# Table of substitution energy, maximum gap near the Fermi level and change in volume per atom for cadmium-doped crystals that contain oxygen

This table lists the substitution energy, maximum gap near the Fermi level and change in volume per atom of 7 cadmium-doped crystals that contain oxygen, as calculated with PBEsol in the unnamed code.

| crystal | crystal structure | defect | substitution energy (eV) | max. gap near the Fermi level (eV) | change in volume (%) |
|---|---|---|---|---|---|
| ZnO | zinc blende | Cd-doped, cell of 32 atoms | 1.1 | 0.491 | 1.96 |
| AlAgO2 | Pna2_1 | Cd-doped, cell of 32 atoms | 6.7 | 0.517 | 2.73 |
| Li2O | Pnma | Cd-doped, cell of 48 atoms | 4.6 | 2.911 | 5.98 |
| Sc2AlInO6 | R3 | Cd-doped, cell of 40 atoms | 6.8 | 3.205 | 3.13 |
| ScInSi2O7 | C2 | Cd-doped, cell of 44 atoms | 3.0 | 3.576 | 0.78 |
| Al3GaO6 | R3 | Cd-doped, cell of 40 atoms | 4.6 | 4.099 | 2.18 |
| SiO2 | rutile | Cd-doped, cell of 48 atoms | 10.4 | 4.827 | 4.03 |

Crystals with a higher substitution energy mostly have a larger change in volume per atom as well. One exception is Cd-doped Sc2AlInO6: its substitution energy is higher than that of Cd-doped Li2O (6.8 eV against 4.6 eV), yet its change in volume per atom is smaller (3.13 % against 5.98 %). Of all entries, Cd-doped Li2O has the largest change in volume per atom, at 5.98 %, and Cd-doped ScInSi2O7 the smallest, at 0.78 %. Neutral defects are assumed throughout, and the energies are for exchange of atoms with the pure elements.